For 6 crystals that contain selenium I calculated the mean nearest-neighbour distance, maximum atomic spin moment and density with PBEsol, using the unnamed plane-wave code. The results are in the table.

```
crystal,mean nearest-neighbour distance (Å),max. spin moment of an atom (μB),density (g/cm³)
Cs2CoSe2 (Ibam),2.8519,2.124,4.8
TiZnCu2Se2S2 (Ama2),2.3008,0.243,4.9
MnCu3Se2S2 (Cmm2),2.2348,2.062,4.9
VBiSe4 (Cmmm),2.5124,0.968,6.2
La2Mn2Se2O3 (I4/mmm),2.3320,3.587,6.4
MnSe2 (Pa-3),2.3976,1.113,7.3
```

The lowest density belonged to Cs2CoSe2 (4.8 g/cm³) and the highest density to MnSe2 (7.3 g/cm³). Across these crystals, knowing the density told little about the mean nearest-neighbour distance. Taking only the 3 crystals that contain manganese, I got a mean density of 6.2 g/cm³. The others gave a mean of 5.3 g/cm³.